The table below lists the formation energy, density and mean nearest-neighbour distance of 11 crystals of space group I-42d, all calculated with MS1 in VASP 6.6.1.

| crystal | formation energy (eV/atom) | density (g/cm³) | mean nearest-neighbour distance (Å) |
|---|---|---|---|
| GeSnAs2 | 0.17 | 5.7 | 2.56 |
| CdSnP2 | -0.09 | 4.7 | 2.55 |
| MgGeAs2 | -0.33 | 4.1 | 2.49 |
| GePbP2 | 0.15 | 5.9 | 2.48 |
| SiPbP2 | 0.02 | 5.4 | 2.43 |
| SiSnP2 | 0.10 | 4.0 | 2.40 |
| MgGeP2 | -0.39 | 3.0 | 2.39 |
| CaTiN2 | -1.38 | 3.3 | 2.06 |
| TiCdN2 | -0.67 | 5.6 | 2.02 |
| MgTiN2 | -1.29 | 3.3 | 1.97 |
| MgGeN2 | -0.63 | 4.4 | 1.92 |

The mean nearest-neighbour distance and the formation energy mostly move together in this table, with a larger mean nearest-neighbour distance usually meaning a higher formation energy. An example that does not fit is MgGeAs2, whose mean nearest-neighbour distance of 2.49 Å is larger than the 2.40 Å of SiSnP2, while its formation energy, at -0.33 eV/atom, is lower than the 0.10 eV/atom of SiSnP2. CaTiN2 and MgGeN2 go against the trend as well. The mean nearest-neighbour distance of CaTiN2 is larger (2.06 Å compared with 1.92 Å), but its formation energy (-1.38 eV/atom) is lower than that of MgGeN2 (-0.63 eV/atom). GeSnAs2 has the largest mean nearest-neighbour distance in the table, at 2.56 Å. The smallest mean nearest-neighbour distance belongs to MgGeN2, at 1.92 Å. Look at MgGeN2 1.92 Å, MgGeP2 2.39 Å, MgGeAs2 2.49 Å, where just one element goes down the periodic table within its group. The mean nearest-neighbour distance increases throughout.